# Table of surface energy and mean nearest-neighbour distance for films that contain calcium

For 13 films that contain calcium, the surface energy and mean nearest-neighbour distance below were calculated with PET-OMat-S using UPET 0.3.1.

| crystal | crystal structure | film | surface energy (J/m²) | mean nearest-neighbour distance (Å) |
|---|---|---|---|---|
| CaCl2(010) | Pnnm | 16.2 Å | 0.241 | 2.725 |
| SrCa5(100) | C2/m | 6.5 Å | 0.352 | 3.791 |
| CaSb2(010) | P2_1/m | 8.6 Å | 0.421 | 3.018 |
| CaTe(110) | rock salt | 8.9 Å | 0.567 | 3.083 |
| CaAg(100) | Cmcm | 6.2 Å | 0.590 | 3.014 |
| Ca3Se2S(11-20) | P-6m2 | 8.2 Å | 0.670 | 2.794 |
| Ca2GeSn(010) | Amm2 | 4.7 Å | 0.703 | 2.831 |
| CaCoNiAs2(100) | I-4m2 | 4.0 Å | 0.740 | 2.365 |
| CaAs(10-10) | P-62m | 18.0 Å | 0.801 | 2.793 |
| CaMgSi(001) | Pnma | 16.5 Å | 0.817 | 2.812 |
| CaCo2As2(100) | I4/mmm | 8.0 Å | 0.923 | 2.406 |
| CaFeCoP2(100) | I-4m2 | 3.8 Å | 1.433 | 2.309 |
| CaB6(110) | Pm-3m | 8.8 Å | 2.782 | 1.859 |

- As a rule, the mean nearest-neighbour distance is smaller where the surface energy is higher.
- The tendency fails for CaAg(100) compared with CaCl2(010): surface energy 0.590 J/m² against 0.241 J/m², yet mean nearest-neighbour distance 3.014 Å against 2.725 Å, so its mean nearest-neighbour distance is larger despite its higher surface energy.
- CaB6(110) has the highest surface energy in the table (2.782 J/m²), CaCl2(010) the lowest surface energy (0.241 J/m²).